For 10 crystals of space group I4/mcm that contain oxygen, we calculated the density, volume per atom, formation energy and band gap with PBE, using VASP. The results are collected in the table. With PBE, calculated band gaps tend to come out smaller than the measured values.

| crystal | density (g/cm³) | volume per atom (Å³) | formation energy (eV/atom) | band gap (eV) |
|---|---|---|---|---|
| LuBiO3 | 8.894 | 16.129 | -1.6373 | 0.00 |
| AlBiO3 | 8.560 | 11.017 | -2.0507 | 1.55 |
| PbTiO3 | 8.054 | 12.496 | -2.3019 | 1.59 |
| CaOsO3 | 7.673 | 12.046 | -1.6896 | 0.00 |
| SrPbO3 | 7.394 | 15.397 | -1.6956 | 0.17 |
| CaTaO3 | 7.042 | 12.687 | -2.8141 | 0.00 |
| MgHfO3 | 6.719 | 12.395 | -2.8868 | 2.06 |
| RbBa4Sb3O | 4.942 | 37.931 | -1.2982 | 0.95 |
| CaZrO3 | 4.426 | 13.454 | -3.2631 | 3.74 |
| MgZrO3 | 4.276 | 12.701 | -2.7792 | 2.00 |

CaTaO3 (formation energy -2.8141 eV/atom, band gap 0.00 eV) and MgZrO3 (formation energy -2.7792 eV/atom, band gap 2.00 eV) show that two crystals with nearly equal formation energy can differ clearly in band gap. On the whole, the band gap falls as the formation energy rises: where the formation energy is higher, the band gap is mostly smaller. AlBiO3 and CaTaO3 go against this tendency. The formation energy is -2.0507 eV/atom for AlBiO3 and -2.8141 eV/atom for CaTaO3, so it is higher for AlBiO3, but the band gap of AlBiO3 is larger: 1.55 eV compared with 0.00 eV.